### Young's modulus, c-axis thermal expansion coefficient at 300 K and heat capacity at 300 K of crystals that contain platinum

We calculate the Young's modulus, c-axis thermal expansion coefficient at 300 K and heat capacity at 300 K of 6 crystals that contain platinum. We use PBEsol and run the calculations in VASP 6.6.1. The table below shows the results. The column of mean atomic mass needs no calculation. The formula determines it.

```json
[
  {"crystal": "K2PtC2 (P-3m1)", "Young's modulus (GPa)": 52, "mean atomic mass (u)": 59, "c-axis thermal expansion coefficient at 300 K (×10⁻⁶/K)": -7.24, "isobaric heat capacity at 300 K (J/(K·mol of atoms))": 21.1},
  {"crystal": "PtSn (NiAs type)", "Young's modulus (GPa)": 129, "mean atomic mass (u)": 157, "c-axis thermal expansion coefficient at 300 K (×10⁻⁶/K)": 7.39, "isobaric heat capacity at 300 K (J/(K·mol of atoms))": 24.9},
  {"crystal": "Cs2PtC2 (P-3m1)", "Young's modulus (GPa)": 42, "mean atomic mass (u)": 97, "c-axis thermal expansion coefficient at 300 K (×10⁻⁶/K)": -6.98, "isobaric heat capacity at 300 K (J/(K·mol of atoms))": 21.4},
  {"crystal": "AgPt (P-3m1)", "Young's modulus (GPa)": 168, "mean atomic mass (u)": 151, "c-axis thermal expansion coefficient at 300 K (×10⁻⁶/K)": 12.88, "isobaric heat capacity at 300 K (J/(K·mol of atoms))": 25.3},
  {"crystal": "PtPb (NiAs type)", "Young's modulus (GPa)": 95, "mean atomic mass (u)": 201, "c-axis thermal expansion coefficient at 300 K (×10⁻⁶/K)": 3.00, "isobaric heat capacity at 300 K (J/(K·mol of atoms))": 25.4},
  {"crystal": "PtSb (NiAs type)", "Young's modulus (GPa)": 98, "mean atomic mass (u)": 158, "c-axis thermal expansion coefficient at 300 K (×10⁻⁶/K)": 5.21, "isobaric heat capacity at 300 K (J/(K·mol of atoms))": 25.1}
]
```

Cs2PtC2 shows the lowest Young's modulus, 42 GPa. AgPt shows the highest, 168 GPa. As a rule, a higher Young's modulus comes with a larger c-axis thermal expansion coefficient at 300 K. The rule is a tendency, not a law. Cs2PtC2 has a Young's modulus of 42 GPa and a c-axis thermal expansion coefficient at 300 K of -6.98 ×10⁻⁶/K. K2PtC2 has a higher Young's modulus, 52 GPa. Its c-axis thermal expansion coefficient at 300 K, -7.24 ×10⁻⁶/K, is nonetheless smaller. This pair goes against the trend.